We ran MACE-MPA-0 in MACE on 8 crystals that contain niobium. What came out is the maximum zone-centre phonon frequency without LO shift, minimum optical phonon frequency and formation energy you see in the table.

\begin{tabular}{lrrrr}
\hline
crystal & structure & max. phonon at Γ, no LO shift (cm⁻¹) & min. optical phonon at Γ (cm⁻¹) & formation energy (eV/atom) \\
\hline
NbMoN2 & Pmm2 & 554.27 & 176 & -0.6771 \\
Li2NbOsO6 & R-3 & 774.73 & 134 & -2.0244 \\
NbIr2Mo5 & P-4m2 & 213.38 & 57 & -0.1671 \\
HfNbS4 & P-4m2 & 274.44 & 45 & -0.9515 \\
Hf2Nb2MoC5 & R-3m & 675.40 & -61 & -0.5978 \\
ZrNbVN3 & Imm2 & 497.06 & -82 & -1.2030 \\
NbRu3O8 & R-3 & 598.26 & -158 & -1.4300 \\
SrCaNb2O6 & Fm-3m & 728.44 & -180 & -2.8571 \\
\hline
\end{tabular}

Put the maximum zone-centre phonon frequency without LO shift next to the formation energy. Mostly, when one goes up, the other goes down. Here's an exception. The maximum zone-centre phonon frequency without LO shift of Hf2Nb2MoC5, 675.40 cm⁻¹, is higher than the 497.06 cm⁻¹ of ZrNbVN3. Even so, the formation energy of Hf2Nb2MoC5 is higher: −0.5978 eV/atom, where ZrNbVN3 has −1.2030 eV/atom. For the formation energy, the two ends are NbIr2Mo5 at −0.1671 eV/atom and SrCaNb2O6 at −2.8571 eV/atom. There are 3 crystals here that contain oxygen. On average their formation energy is −2.1038 eV/atom, against −0.7193 eV/atom for the remaining ones. The table lists phonon frequencies. A negative number in it is really an imaginary frequency. And an imaginary frequency means the structure isn't stable in this form.